The calculations used r2SCAN as implemented in GPAW. They were carried out for 8 crystals of space group P4/mmm. The table gives the resulting mean nearest-neighbour distances. The mean atomic mass was taken from the formula. The calculations do not affect it.

| crystal | mean nearest-neighbour distance (Å) | mean atomic mass (u) |
|---|---|---|
| MgZnO2 | 2.12 | 30 |
| Li2BrCl | 2.65 | 32 |
| KLaTi2O6 | 2.10 | 37 |
| NaLaZr2O6 | 2.21 | 44 |
| TiNb2N3 | 2.15 | 46 |
| LiMgAg2 | 2.81 | 62 |
| RhRu | 2.68 | 102 |
| PbSb | 3.12 | 164 |

- No crystal in the table exceeds the mean nearest-neighbour distance of PbSb, which is 3.12 Å. None falls below that of KLaTi2O6, which is 2.10 Å.
- Where the mean atomic mass is higher, the mean nearest-neighbour distance is mostly larger too.
- An exception appears with TiNb2N3 and Li2BrCl. With 46 u, TiNb2N3 has the higher mean atomic mass, while Li2BrCl has 32 u. The mean nearest-neighbour distance of TiNb2N3, 2.15 Å, is smaller than the 2.65 Å of Li2BrCl.